# Films with (10-10) faces: mean nearest-neighbour distance and surface energy

This table contains calculated values of the mean nearest-neighbour distance and surface energy for 8 films with (10-10) faces. The calculations were made with Stillinger-Weber in LAMMPS.

\begin{tabular}{lrrrr}
\hline
crystal & crystal structure & film & mean nearest-neighbour distance (Å) & surface energy (J/m²) \\
\hline
HgS(10-10) & wurtzite & 14.4 Å & 2.5360 & 0.573 \\
ZnTe(10-10) & wurtzite & 15.1 Å & 2.6415 & 0.624 \\
CdS(10-10) & wurtzite & 7.3 Å & 2.5265 & 0.796 \\
Cd6TeSe2S3(10-10) & P31m & 13.0 Å & 2.5633 & 0.797 \\
ZnSe(10-10) & wurtzite & 10.5 Å & 2.4547 & 0.823 \\
Zn3Cd3TeSe3S2(10-10) & P31m & 6.3 Å & 2.4615 & 0.872 \\
ZnS(10-10) & wurtzite & 9.8 Å & 2.3394 & 1.034 \\
GaN(10-10) & wurtzite & 8.3 Å & 1.9536 & 2.092 \\
\hline
\end{tabular}

The surface energy mostly decreases as the mean nearest-neighbour distance increases. This does not hold for ZnTe(10-10) and HgS(10-10). The mean nearest-neighbour distance of ZnTe(10-10) is larger, 2.6415 Å against 2.5360 Å, while its surface energy is higher, 0.624 J/m² against 0.573 J/m². A mean nearest-neighbour distance of 2.6415 Å is calculated for ZnTe(10-10), the largest value in the table. The smallest, 1.9536 Å, belongs to GaN(10-10).